Band gaps for a set of crystals that contain carbon

Calculations with PW91 in VASP 6.6.1 were carried out for 10 crystals that contain carbon. The table gives the resulting band gaps. Structural relaxation was carried out separately, with PBE, before the present calculations. The mean atomic mass is not a product of the calculations. It is fixed by the chemical formula.

\begin{tabular}{lrrr}
\hline
crystal & structure & mean atomic mass (u) & band gap (eV) \\
\hline
Zr2Si3C5 & P3m1 & 32.7 & 0.80 \\
GePb2C & R3m & 124.8 & 0.00 \\
Ta2NbCN2 & Cm & 82.5 & 0.00 \\
Hf2Si3C5 & P3m1 & 50.1 & 1.03 \\
Hf4Al2CN & P-3m1 & 99.2 & 0.00 \\
TaNbCN & Pmm2 & 75.0 & 0.00 \\
Ti2Si3C5 & P3m1 & 24.0 & 1.10 \\
Ga2CS & R3m & 45.9 & 0.92 \\
Ge2SnPb2C & P3m1 & 115.1 & 0.00 \\
SiC & P3m1 & 20.0 & 2.00 \\
\hline
\end{tabular}

The band gap is not monotonic in the series Ti2Si3C5 1.10 eV, Zr2Si3C5 0.80 eV, Hf2Si3C5 1.03 eV, in which one element descends through its group. The band gap and the mean atomic mass tend to move in opposite directions: where the band gap is larger, the mean atomic mass is mostly lower. The tendency does not hold for Hf2Si3C5 and Zr2Si3C5. Although the band gap of Hf2Si3C5 is larger (1.03 eV, compared with 0.80 eV), its mean atomic mass of 50.1 u is higher than the 32.7 u of Zr2Si3C5. Of the crystals in the table, 4 contain silicon. Their mean band gap is 1.23 eV, while that of the other crystals is 0.15 eV.